**Calculated defect formation energy, outward shift of the neighbours and maximum shift of a host atom for point defects in crystals that contain selenium**

Using UPET and PET-OMat-S+D3(BJ), we determined the defect formation energy, outward shift of the neighbours and maximum shift of a host atom of 10 point defects in crystals that contain selenium. The table summarizes these results.

```
crystal      crystal structure                                                                                 defect  defect formation energy (eV)  mean outward shift of neighbours (Å)  max. shift of a host atom (Å)
Hf2Se3S                  P-3m1                                    Hf vacancy (next to 3 S and 3 Se), cell of 35 atoms                           6.7                                   0.3                           1.93
W2SeS3                     R3m                                     W vacancy (next to 3 S and 3 Se), cell of 23 atoms                           5.1                                   0.0                           0.19
W2Mo2SeS7                   Cm                                              S vacancy (site 4 of 7), cell of 23 atoms                           3.7                                   0.0                           0.05
MgZn6Te2Se5                R3m                                             Se vacancy (site 4 of 5), cell of 41 atoms                           3.5                                  −0.1                           0.93
Zr2SeS3                  P-3m1                                              S vacancy (site 2 of 3), cell of 35 atoms                           3.3                                   0.3                           0.34
MgScSe2I                 I-4m2                                                            I vacancy, cell of 24 atoms                           2.9                                   0.3                           0.28
Zn2TeSe                  P-4m2                                                           Te vacancy, cell of 31 atoms                           2.9                                  −0.2                           0.84
ZrHfSe3S                  P3m1                                      Zr-on-Se antisite (site 2 of 3), cell of 24 atoms                           2.7                                   0.0                           0.12
GeAsSe                       –                               Se-on-Ge antisite (site 1 of 2), sheet, cell of 24 atoms                           1.8                                   0.0                           0.60
GaSe                     P-6m2  Ga vacancy (site 2 of 2), −0.75% biaxial strain in the (0001) plane, cell of 31 atoms                           1.2                                  −0.5                           0.89
```

The outward shift of the neighbours and the maximum shift of a host atom did not follow each other in any evident way.